Calculated mean nearest-neighbour distance and surface energy of films that contain phosphorus

The following table gives calculated values for 17 films that contain phosphorus. The mean nearest-neighbour distance and surface energy were computed with PET-MAD-S 1.6, and all runs were performed with UPET 0.3.1.

```
crystal         crystal structure    film  mean nearest-neighbour distance (Å)  surface energy (J/m²)
MoP(11-20)                WC type   4.8 Å                               2.3839                    2.4
ZrVP(001)                    Pnma   7.8 Å                               2.5022                    2.4
AlGa2As2P(010)               Imm2   6.0 Å                               2.3931                    0.8
ScP(001)                rock salt  10.5 Å                               2.6210                    0.9
InBP2(11-20)                 P3m1   7.3 Å                               2.0871                    0.2
B4PN3(010)                     Cm   6.8 Å                               1.5728                    0.5
GaRu2P(100)                  P2_1   4.8 Å                               2.3455                    1.7
AlGaIn2P4(010)                 Cm  10.0 Å                               2.3948                    0.8
Al3GaSb3P(010)                 Cm   4.2 Å                               2.4649                    0.5
GaP(110)              zinc blende  11.7 Å                               2.3369                    0.9
In2CuPS2(100)               I-4m2   8.0 Å                               2.3893                    0.6
WP2(100)                     C2/m   3.7 Å                               2.4114                    1.5
Nb2AsP(010)                    Pc  14.3 Å                               2.5283                    1.9
Ca4AsPI2(010)                C2/m   8.7 Å                               2.8929                    0.7
Fe2SiP(010)                Pmc2_1  11.8 Å                               2.1865                    3.6
AlGaPN(11-20)                P3m1   5.2 Å                               1.9774                    0.7
In4AsP3(010)                   Cm  10.5 Å                               2.5430                    0.6
```

No clear relation between surface energy and mean nearest-neighbour distance is apparent in this table.